For 9 crystals of space group P4/mmm, the net spin moment per atom, density of states near the Fermi level and degree of spin polarisation near the Fermi level were calculated with PBE, using GPAW, and are given in the following table. The geometries on which these values rest were obtained by relaxation with LDA. Mean atomic masses are included for reference. They are fixed by the formula and are not calculated quantities.

```
crystal,net moment per atom (μB),DOS within 0.2 eV of the Fermi level (states/eV per atom),degree of spin polarisation (%),mean atomic mass (u)
MnFeCo6,0.7,1.454,39.13,58
NbAlCo6,0.2,1.187,28.71,59
Fe5Co3Ni2,2.0,1.043,70.94,57
ScTa2Fe,0.2,0.917,0.04,116
ZrTa2Fe,0.2,0.884,3.26,127
HfTa2Fe,0.1,0.819,0.29,149
Fe5Co3Pt2,1.9,0.742,47.82,85
Ta2MnFe,0.2,0.635,56.38,118
MnGa,1.2,0.447,26.59,62
```

Of all crystals listed, Fe5Co3Ni2 has the largest net spin moment per atom (2.0 μB) and HfTa2Fe the smallest (0.1 μB). Crystals with a higher mean atomic mass tend to have a smaller net spin moment per atom. An exception is Fe5Co3Pt2 compared with MnFeCo6. Although Fe5Co3Pt2 has the higher mean atomic mass, 85 u against 58 u, its net spin moment per atom of 1.9 μB is larger than the 0.7 μB of MnFeCo6.